Table of density of states near the Fermi level and mean nearest-neighbour distance for 18 films with (100) faces. The calculations were done in GPAW 26.7.0 with PBE.

```
crystal        crystal structure                     film  DOS within 0.2 eV of the Fermi level (states/eV per atom)  mean nearest-neighbour distance (Å)
Hf2VC3(100)                 C2/m                    6.8 Å                                                      0.281                                 2.16
PdPtSi2(100)              Pmn2_1                    7.1 Å                                                      0.385                                 2.40
CaBe2Ge2(100)             P4/nmm                    6.0 Å                                                      0.397                                 2.49
PdSi(100)                   Pnma                   11.2 Å                                                      0.419                                 2.44
Al6GaIn(100)                   –  13 Å, In at the surface                                                      0.424                                 2.84
Al4CuPt(100)                I422                    6.1 Å                                                      0.456                                 2.52
Ta2Ga3(100)                 P4/m                   16.0 Å                                                      0.506                                 2.70
TiSi(100)                   Pnma                   16.3 Å                                                      0.528                                 2.47
LiYAlSi2(100)               Imm2                    6.0 Å                                                      0.533                                 2.62
Ga5Mo2(100)               P4/mbm                   13.7 Å                                                      0.573                                 2.65
CoAuGe2(100)              Pmn2_1                    5.5 Å                                                      0.595                                 2.38
LiFeAs(100)               P4/nmm                    5.7 Å                                                      0.615                                 2.43
MgMnGe(100)               P4/nmm                    5.8 Å                                                      0.675                                 2.56
Zr9Si4C2(100)                  –   11 Å, C at the surface                                                      0.745                                 2.42
Co2SiGe(100)                C2/m                    5.8 Å                                                      0.790                                 2.33
ScAg2(100)                     –   7 Å, Ag at the surface                                                      0.809                                 2.85
TiCoSi(100)                 Pnma                    9.2 Å                                                      0.831                                 2.35
Zr3Si2(100)                    –  11 Å, Si at the surface                                                      1.002                                 2.64
```

- Zr3Si2(100) comes out with the highest density of states near the Fermi level, 1.002 states/eV per atom. The lowest density of states near the Fermi level belongs to Hf2VC3(100), at 0.281 states/eV per atom.
- Sorting by density of states near the Fermi level leaves the mean nearest-neighbour distance column without any clear trend.
- Splitting the table: the 3 crystals that contain cobalt average 0.739 states/eV per atom in density of states near the Fermi level, the rest 0.557 states/eV per atom.